Band gap, density, mean nearest-neighbour distance and formation energy for a set of crystals of four elements

The table lists the band gap, density, mean nearest-neighbour distance and formation energy of 14 crystals of four elements, calculated with r2SCAN in VASP 6.6.1.

```
crystal,structure,band gap (eV),density (g/cm³),mean nearest-neighbour distance (Å),formation energy (eV/atom)
Y2Sc5InN8,Pm,0.8,5.259,2.279,-1.8380
Ba4Ti3SnS12,I4mm,0.2,4.232,2.538,-1.7085
SrCaAsI,Pmm2,1.0,3.062,2.946,-1.3833
Y3InPN3,P4/mmm,0.0,5.709,2.458,-1.1864
ZnAgSbO4,I-4,0.6,5.262,1.969,-1.1352
KLiBi2O6,R3m,0.0,6.284,2.137,-1.0006
HfTiNb2C4,R3m,0.0,8.471,2.232,-0.9122
Zn3TeSeS,Imm2,1.6,5.133,2.446,-0.7566
ZrTiNb2Si4,Pm,0.0,5.772,2.517,-0.7374
Mg2ZnCu3S6,P2/m,0.0,4.282,2.389,-0.7265
Al3Ga2In2P7,I-4m2,1.9,3.631,2.397,-0.5587
CoNiRu2Si8,Cm,0.0,5.564,2.305,-0.4046
CoNi2PtGe4,Pm,0.0,9.855,2.351,-0.3027
Ge2As2Te3S2,Cm,0.2,4.957,2.486,-0.0087
```

CoNi2PtGe4 shows the highest density, 9.855 g/cm³. At the other end, SrCaAsI has the lowest density, 3.062 g/cm³. There is a tendency for the density to be lower where the band gap is larger. ZnAgSbO4 and Mg2ZnCu3S6 run against this tendency. ZnAgSbO4 has the larger band gap of the two (0.6 eV against 0.0 eV), yet its density is higher (5.262 g/cm³ against 4.282 g/cm³). The calculations say nothing about whether each of these crystals can be made. Several exist only on paper.